# Calculated mean nearest-neighbour distance and formation energy across crystals that contain arsenic

The values of mean nearest-neighbour distance and formation energy in the table come from PBE+D3(BJ) calculations in VASP 6.6.1 on 17 crystals that contain arsenic.

| crystal | structure | mean nearest-neighbour distance (Å) | formation energy (eV/atom) |
|---|---|---|---|
| SbAs2Te3 | P3m1 | 2.8740 | −0.03 |
| BiSb4As3Te6Se6 | Pm | 2.8503 | −0.15 |
| BiAs3Te5Se | Cm | 2.7827 | −0.04 |
| TaAsBr | P-6m2 | 2.6728 | −0.29 |
| Cd2AsBr | R3m | 2.6427 | −0.32 |
| TaAsBr | P-3m1 | 2.6297 | −0.44 |
| TaAsBr | R3m | 2.6026 | −0.39 |
| Al2BiAs | R3m | 2.5351 | −0.06 |
| AlTlAsP | P3m1 | 2.4895 | −0.06 |
| AgAsCl4 | P-1 | 2.4554 | −0.44 |
| InB2As3 | P-6m2 | 2.1723 | 0.40 |
| Ga2As3P4N3 | P3m1 | 2.1286 | 0.36 |
| AsHS3 | R-3 | 1.9869 | 0.17 |
| InB6As7 | Fmm2 | 1.9853 | 0.52 |
| VAsO5 | P-1 | 1.6780 | −1.57 |
| Si3As2O9 | P6_3/m | 1.6598 | −2.22 |
| AlB6AsN6 | Fmm2 | 1.4946 | −0.69 |

We find no clear link between the formation energy and the mean nearest-neighbour distance in this set.

Some of these crystals exist only on paper, and calculations like these do not reveal whether every one of them can be made.